Calculations with r2SCAN+D3(BJ), carried out in VASP, give the outward shift of the neighbours and defect formation energy of the 16 tungsten vacancies listed below.

| crystal | crystal structure | defect | mean outward shift of neighbours (Å) | defect formation energy (eV) |
|---|---|---|---|---|
| NbWS4 | Pmma | W vacancy, cell of 23 atoms | 0.136 | 4.825 |
| W2Mo2Se3S5 | P3m1 | W vacancy (site 1 of 2), cell of 35 atoms | 0.080 | 6.370 |
| W4TeS7 | P3m1 | W vacancy (site 3 of 4), cell of 35 atoms | 0.069 | 6.466 |
| ZrWSeS3 | P3m1 | W vacancy, cell of 23 atoms | 0.067 | 5.031 |
| TaWS4 | P-6m2 | W vacancy, cell of 23 atoms | 0.055 | 6.428 |
| TaW3S8 | Pmm2 | W vacancy (site 3 of 3), cell of 23 atoms | 0.038 | 6.551 |
| W2Se3S | Pmn2_1 | W vacancy (next to 3 S and 3 Se), cell of 23 atoms | 0.030 | 5.260 |
| TaWSeS3 | P3m1 | W vacancy, cell of 23 atoms | 0.026 | 5.386 |
| NbWSe2S2 | P-6m2 | W vacancy, cell of 23 atoms | 0.020 | 4.867 |
| WMoS4 | P-6m2 | W vacancy, cell of 23 atoms | 0.019 | 6.605 |
| W3MoS8 | Pmm2 | W vacancy (site 2 of 3), cell of 23 atoms | 0.019 | 6.610 |
| W4Se3S5 | Cm | W vacancy (site 1 of 4), cell of 23 atoms | 0.018 | 5.614 |
| WMoTeSe3 | P3m1 | W vacancy, cell of 23 atoms | 0.002 | 4.881 |
| W3MoSe7S | P3m1 | W vacancy (site 2 of 3), cell of 35 atoms | -0.002 | 5.116 |
| WMoSe3S | P3m1 | W vacancy, cell of 23 atoms | -0.016 | 5.041 |
| TaWTeS3 | P3m1 | W vacancy, cell of 23 atoms | -0.096 | 3.245 |

Of all the entries, the W vacancy in W3MoS8 reaches the highest defect formation energy and the W vacancy in TaWTeS3 the lowest defect formation energy, at 6.610 eV and 3.245 eV respectively. Comparing defect formation energy with outward shift of the neighbours across the table reveals no clear pattern. Close in defect formation energy (4.825 eV and 4.881 eV), the crystals the W vacancy in NbWS4 and the W vacancy in WMoTeSe3 are far apart in outward shift of the neighbours, at 0.136 Å and 0.002 Å. The defects are neutral, and their energies are for atoms exchanged with the pure elements.